### Elastic constant C44 and mean nearest-neighbour distance of crystals with the Heusler structure

The table lists the elastic constant C44 and mean nearest-neighbour distance of 12 crystals with the Heusler structure, calculated with PBEsol in VASP.

```
crystal	C44 (GPa)	mean nearest-neighbour distance (Å)
AlCo2Ru	141.23	2.50
LiAlCu2	86.55	2.52
VCo2Sn	104.41	2.57
LiGa2Ru	95.48	2.59
Ga2CuIr	56.02	2.61
Li2CuSb	55.53	2.71
LuRu2Sn	82.05	2.80
CuAg2Sn	42.79	2.81
LiAg2Sn	47.28	2.84
CaCdPd2	49.37	2.88
LuPd2Pb	46.91	2.91
LiSnPb2	11.34	3.24
```

Compared pair by pair, the crystal whose elastic constant C44 is higher usually has the smaller mean nearest-neighbour distance. CaCdPd2 and CuAg2Sn go against this tendency. CaCdPd2 has the higher elastic constant C44 (49.37 GPa against 42.79 GPa), yet its mean nearest-neighbour distance is larger: 2.88 Å against 2.81 Å. The mean nearest-neighbour distance is largest for LiSnPb2, at 3.24 Å, and smallest for AlCo2Ru, at 2.50 Å.